Calculated band gaps of crystals of space group P-3m1 that contain arsenic

For this numerical experiment the band gaps of 9 crystals of space group P-3m1 that contain arsenic were calculated with GLLB-SC, using GPAW 26.7.0, and the results are collected in the following table. The crystal structures were taken from an earlier relaxation with r2SCAN. The mean atomic mass listed for each crystal follows from its formula alone and does not come from the calculations.

```
crystal	mean atomic mass (u)	band gap (eV)
BaCd2As2	102.40	0.689
BaSrCd4As4	97.43	0.722
SrCd2As2	92.46	0.745
CaCd2As2	82.95	0.842
BaMg2As2	67.16	2.270
SrCa2As2	63.52	3.186
CaMg2As2	47.71	2.643
Ca2AsF	43.52	1.661
CaBe2As2	41.59	1.439
```

Of all the crystals listed, SrCa2As2 shows the largest band gap (3.186 eV) and BaCd2As2 the smallest (0.689 eV). As a rule, though not without exceptions, the crystals with a higher mean atomic mass are those with a smaller band gap. An exception to the trend appears when SrCa2As2 is compared with CaBe2As2. The mean atomic mass of SrCa2As2, 63.52 u, is higher than that of CaBe2As2, 41.59 u, and still its band gap is larger, 3.186 eV against 1.439 eV. Averaged over the 4 crystals that contain cadmium, the band gap comes to 0.749 eV, compared with 2.240 eV for the others.